Below are PBEsol values of ionisation energy and band gap for 16 films that contain tin, all calculated with VASP 6.6.1.

```
crystal,crystal structure,film,ionisation energy (eV),band gap (eV)
SiGe2Sn(10-10),P6_3mc,"14.3 Å, H-capped",4.3,0.27
Si4GeSn(010),Imm2,"18.0 Å, H-capped",4.1,0.30
SnPb5Se6(010),C2/m,12.9 Å,4.4,0.54
Li2SnN2(10-11),P-3m1,7.5 Å,3.0,0.86
SnPb4Te3S2(11-20),R-3m,8.8 Å,4.7,0.89
SiSn(100),Imm2,"8.4 Å, H-capped",4.5,1.03
Si5Sn(010),Imm2,"5.9 Å, H-capped",4.3,1.04
Na2ZnSnO4(010),C2/m,6.3 Å,5.1,1.26
SnO2(110),I4_1/amd,4.3 Å,6.4,1.30
Na2CdSnSe4(010),C2/m,8.0 Å,5.4,1.51
Hf2Sn3O10(001),–,"8 Å, Hf at the surface",5.1,1.67
Ge3Sn(11-20),P3m1,"6.2 Å, H-capped",5.0,1.72
Si3GeSn2(11-20),P3m1,"4.1 Å, H-capped",5.0,1.94
Cs2SnCl6(111),Fm-3m,17.9 Å,6.8,2.72
Hf3SnO8(001),Immm,6.8 Å,7.6,3.19
SnF2(101),P4_12_12,8.6 Å,5.9,3.39
```

The ionisation energy is usually higher where the band gap is larger. Si3GeSn2(11-20) runs against this trend: its band gap is larger than that of SnO2(110) (1.94 eV against 1.30 eV), yet its ionisation energy is lower (5.0 eV against 6.4 eV).